The table lists the density and c-axis phonon-limited resistivity at 300 K of 7 crystals of space group P4/mmm, calculated with PBEsol in the unnamed code.

\begin{tabular}{lrr}
\hline
crystal & density (g/cm³) & c-axis phonon-limited resistivity at 300 K (μΩ cm) \\
\hline
Al3AuRu2 & 9.54 & 8 \\
HfTi3C4 & 7.29 & 17 \\
Zr2CN & 7.06 & 12 \\
TaW3 & 18.90 & 4 \\
Ta2WMo3 & 14.37 & 5 \\
HfTaNb2C4 & 10.94 & 18 \\
TaW2Mo3 & 14.68 & 5 \\
\hline
\end{tabular}

- Highest value of c-axis phonon-limited resistivity at 300 K: HfTaNb2C4, 18 μΩ cm. Lowest value: TaW3, 4 μΩ cm.
- A higher c-axis phonon-limited resistivity at 300 K generally goes with a lower density.
- HfTaNb2C4 and Zr2CN run against this tendency. HfTaNb2C4 has the higher c-axis phonon-limited resistivity at 300 K, 18 μΩ cm against 12 μΩ cm, but its density, 10.94 g/cm³, is higher than the 7.06 g/cm³ of Zr2CN.
- Of the crystals in the table, 3 contain carbon. Their mean c-axis phonon-limited resistivity at 300 K is 16 μΩ cm, against 6 μΩ cm for the remaining ones.